This table collects the minimum direct gap and surface energy of 9 films that contain oxygen. The values come from PBEsol+D3 calculations carried out in SIESTA 5.4.2.

```
crystal        crystal structure    film  minimum direct gap (eV)  surface energy (J/m²)
Si2N2O(010)               Cmc2_1  11.1 Å                     3.22                   2.50
ZnO(110)             zinc blende   9.7 Å                     1.37                   1.60
Zn2CdO3(110)              Cmc2_1  10.1 Å                     0.92                   1.43
In2O3(0001)                 R-3c   7.2 Å                     1.70                   1.37
CdO(11-20)              wurtzite   5.4 Å                     0.95                   1.21
In2Ge2O7(110)               C2/m  16.0 Å                     1.57                   1.19
LaAuO2(11-20)               R-3m   5.8 Å                     2.11                   1.16
K2Zn6O7(100)            P4_2/mnm  10.8 Å                     1.22                   1.13
GeO2(0001)                P3_121   7.5 Å                     2.61                   1.11
```

Sorting by surface energy gives no consistent order in minimum direct gap. At the two ends of the range in minimum direct gap stand Si2N2O(010), with 3.22 eV, and Zn2CdO3(110), with 0.92 eV. K2Zn6O7(100) and GeO2(0001) have nearly the same surface energy, 1.13 J/m² and 1.11 J/m², but clearly different minimum direct gaps, 1.22 eV and 2.61 eV.